## Calculated change in volume per atom and distance to the site's neighbours for point defects in crystals that contain silicon

We calculated the change in volume per atom and distance to the site's neighbours of 14 point defects in crystals that contain silicon with PBEsol. The calculations were run in VASP, and the results are collected in the table below.

```
crystal	crystal structure	defect	change in volume (%)	mean distance to neighbours (Å)
Sc5Si3	P6_3/mcm	10% Ti	-2.590	2.743
NiSi2	fluorite	25% Co	-1.871	2.302
Si	diamond	F-doped, cell of 32 atoms	-1.498	2.493
CsLaSi4	C222_1	12.5% K	-0.580	3.679
ZrPtSi	Pnma	25% Ir	-0.478	2.456
ZrSiC2	P6_3mc	25% Sc, +1% biaxial strain in the (0001) plane	0.201	2.173
SiGe5N8	F-43m	Al-doped, cell of 28 atoms	0.287	1.890
Si3Bi2O9	P6_3/m	Pb-doped, cell of 28 atoms	0.294	2.260
ScInSi2O7	C2	4.76% N	0.613	1.680
TiPtSi	Pnma	12.5% As	0.753	2.611
Si7Ge5	Cm	Sb-doped, cell of 24 atoms	1.801	2.583
SiO2	rutile	6.25% F	4.493	1.969
WSi4C5	R3m	20% P	6.974	2.351
Co4Si3Ge	R3	25% Pt	8.315	2.632
```

Of the crystals listed, Co4Si3Ge with 25% Pt has the largest change in volume per atom, at 8.315 %, and Sc5Si3 with 10% Ti has the smallest change in volume per atom, at -2.590 %. In this table the change in volume per atom and the distance to the site's neighbours show no clear relation to each other. A mean change in volume per atom of 3.468 % is found for the 3 crystals that contain germanium, against 0.574 % for all other crystals in the table.